# Calculated mean nearest-neighbour distance, elastic constant C44 and formation energy of crystals with the zinc-blende structure

Calculations with MACE at the MACE-MPA-0 level yielded the mean nearest-neighbour distance, elastic constant C44 and formation energy reported below for 8 crystals with the zinc-blende structure.

| crystal | mean nearest-neighbour distance (Å) | C44 (GPa) | formation energy (eV/atom) |
|---|---|---|---|
| MgSe | 2.60 | 27 | -1.264 |
| ScN | 2.12 | 57 | -1.665 |
| SnC | 2.19 | 76 | 0.733 |
| ZnTe | 2.69 | 29 | -0.498 |
| InBi | 2.94 | 18 | 0.025 |
| CdTe | 2.88 | 18 | -0.492 |
| GeSn | 2.64 | 25 | 0.025 |
| InN | 2.19 | 68 | 0.053 |

A lower elastic constant C44 is mostly found in crystals whose mean nearest-neighbour distance is larger. This trend does not hold for every pair, however. Of SnC and ScN, SnC has the larger mean nearest-neighbour distance (2.19 Å against 2.12 Å), yet its elastic constant C44 (76 GPa) is higher than that of ScN (57 GPa).